Table of gap between filled and empty levels and maximum shift of a host atom for tellurium vacancies in crystals that contain tellurium

The table lists the gap between filled and empty levels and maximum shift of a host atom of 14 tellurium vacancies in crystals that contain tellurium, calculated with LDA in CP2K.

| crystal | crystal structure | defect | gap between filled and empty levels (eV) | max. shift of a host atom (Å) |
|---|---|---|---|---|
| As2Te3 | C2/m | Te vacancy (site 1 of 3), cell of 29 atoms | 0.00 | 0.131 |
| GeBi2Sb2Te7 | P-3m1 | Te vacancy (next to 6 Bi), cell of 35 atoms | 0.00 | 0.150 |
| Ge4Sb2Te7 | R-3m | Te vacancy (site 2 of 4), cell of 51 atoms | 0.00 | 0.220 |
| BiSb3Te6 | R3m | Te vacancy (site 2 of 6), cell of 29 atoms | 0.08 | 0.097 |
| GeSb2Te2Se2 | R3m | Te vacancy (next to 3 Ge and 3 Sb), cell of 27 atoms | 0.10 | 0.193 |
| Ga2Tl2Te3Se | Fmm2 | Te vacancy (site 2 of 2), cell of 31 atoms | 0.12 | 0.397 |
| AgInTe2 | P-4m2 | Te vacancy, cell of 31 atoms | 0.15 | 0.682 |
| Cd5Te2SeS2 | R3m | Te vacancy (site 1 of 2), cell of 29 atoms | 0.15 | 0.708 |
| GeTe | Cm | Te vacancy, −1.6% biaxial strain in the (10-10) plane, cell of 31 atoms | 0.17 | 0.640 |
| Cd3Hg3Te4Se2 | Cm | Te vacancy (next to 3 Cd and 1 Hg), cell of 23 atoms | 0.20 | 1.591 |
| PbTe | I4/mmm | Te vacancy, +1% biaxial strain in the (001) plane, cell of 31 atoms | 0.30 | 0.610 |
| Zn2HgTe2Se | Cm | Te vacancy (next to 1 Hg and 3 Zn), +4.5% biaxial strain in the (10-10) plane, cell of 23 atoms | 0.40 | 3.694 |
| ZnCdTe2 | P3m1 | Te vacancy (next to 1 Cd and 3 Zn), cell of 35 atoms | 0.71 | 1.829 |
| MgZnCd3Te5 | R3m | Te vacancy (next to 3 Cd and 1 Mg), cell of 29 atoms | 0.97 | 0.853 |

With 3.694 Å, the Te vacancy in Zn2HgTe2Se has the largest maximum shift of a host atom of all, while the maximum shift of a host atom of the Te vacancy in BiSb3Te6, 0.097 Å, is the smallest in the table. On the whole, a larger gap between filled and empty levels goes with a larger maximum shift of a host atom. Compare the Te vacancy in PbTe and the Te vacancy in Cd5Te2SeS2: the first has the larger gap between filled and empty levels, 0.30 eV against 0.15 eV, but its maximum shift of a host atom is smaller, 0.610 Å against 0.708 Å. Averaged over the 3 crystals that contain zinc, the maximum shift of a host atom is 2.125 Å. Over the remaining crystals it is 0.493 Å.